The table below lists formation energy and band gap for 8 crystals of space group Fm-3m. All values were calculated at the SCAN level with VASP 6.6.1.

```
crystal    formation energy (eV/atom)  band gap (eV)
TaNbIr6                         -0.76            0.0
Ca6SiBiN2                       -0.97            0.0
Rb2PbCl6                        -1.54            1.3
SrCaSn2O6                       -2.45            2.3
NaLaTa2O6                       -3.01            0.0
Sr2ZrSnO6                       -3.10            4.9
Ba2ZrTiO6                       -3.59            2.8
SrCaHf2O6                       -3.67            4.3
```

The 3 crystals that contain strontium have a mean band gap of 3.8 eV. For the others the mean is 0.8 eV. A larger band gap mostly goes with a lower formation energy in this set. The tendency does not hold for Rb2PbCl6 compared with NaLaTa2O6. With a larger band gap (1.3 eV, against 0.0 eV for NaLaTa2O6), Rb2PbCl6 has a higher formation energy, -1.54 eV/atom against -3.01 eV/atom.